Crystals of space group P-3m1: volume per atom and minimum optical phonon frequency

The table lists the volume per atom and minimum optical phonon frequency of 11 crystals of space group P-3m1, calculated with SevenNet-0 in SevenNet.

```
crystal,volume per atom (Å³),min. optical phonon at Γ (cm⁻¹)
Sr2GeTe3,33.977,-81.72
CaAl2Si2,21.343,87.99
K2Si2Sn2O7,16.548,59.41
ZnSn5O6,15.370,-168.50
ZrGe3Sn2O9,14.446,-318.53
Co3Cu2,12.735,-67.37
Zr2NbCN2,12.159,104.58
Li2ScAlO4,11.423,-156.95
TaNbN2,10.987,72.40
Na2MnCoO4,10.930,-333.88
FeNi3Si2,10.846,113.37
```

The largest volume per atom belongs to Sr2GeTe3, at 33.977 Å³. The smallest belongs to FeNi3Si2, at 10.846 Å³. In this table, minimum optical phonon frequency and volume per atom show no clear relation. Imaginary phonon frequencies appear in the table as negative values. A structure with such a frequency is not stable in the form computed.